Films with (11-20) faces: electron affinity, ionisation energy and minimum direct gap

This table gives calculated values of the electron affinity, ionisation energy and minimum direct gap for 13 films with (11-20) faces. The calculations were carried out with HSE06 in VASP. Before these calculations, the structures had been relaxed with PBEsol.

```
crystal,crystal structure,film,electron affinity (eV),ionisation energy (eV),minimum direct gap (eV)
CsRbSnF6(11-20),P3m1,6.2 Å,1.94,9.5,7.6
Si3Ge(11-20),P3m1,"7.7 Å, H-capped",2.88,5.2,2.7
YScAlN3(11-20),P3m1,9.5 Å,1.73,3.7,2.1
GaAlAs2(11-20),P3m1,8.0 Å,3.67,5.8,2.3
MgSnO3(11-20),R-3,5.3 Å,4.41,8.0,3.6
Al2AsP(11-20),P3m1,9.8 Å,3.69,6.0,2.5
NaS(11-20),P6_3/mmc,8.9 Å,2.04,4.6,2.6
B2PN(11-20),R3m,5.8 Å,3.85,5.9,2.0
MgZnSe2(11-20),P3m1,4.1 Å,2.97,6.9,3.9
Al2BiAs(11-20),P3m1,8.5 Å,3.52,5.0,1.6
MgCdTe2(11-20),R3m,9.2 Å,3.34,6.1,2.7
CsRbTiF6(11-20),P3m1,6.0 Å,2.06,9.2,7.2
Ga2InSb3(11-20),P3m1,8.8 Å,3.76,5.0,1.6
```

In general, the minimum direct gap is larger where the ionisation energy is higher, with some exceptions. The comparison of B2PN(11-20) with NaS(11-20) runs against this pattern. Although B2PN(11-20) has a higher ionisation energy (5.9 eV versus 4.6 eV), its minimum direct gap of 2.0 eV is smaller than that of NaS(11-20) (2.6 eV). The same kind of departure appears when Al2AsP(11-20) is compared with Si3Ge(11-20). At 6.0 eV, the ionisation energy of Al2AsP(11-20) is higher than that of Si3Ge(11-20), which is 5.2 eV, but the minimum direct gap of Al2AsP(11-20), at 2.5 eV, is smaller than the value of 2.7 eV for Si3Ge(11-20).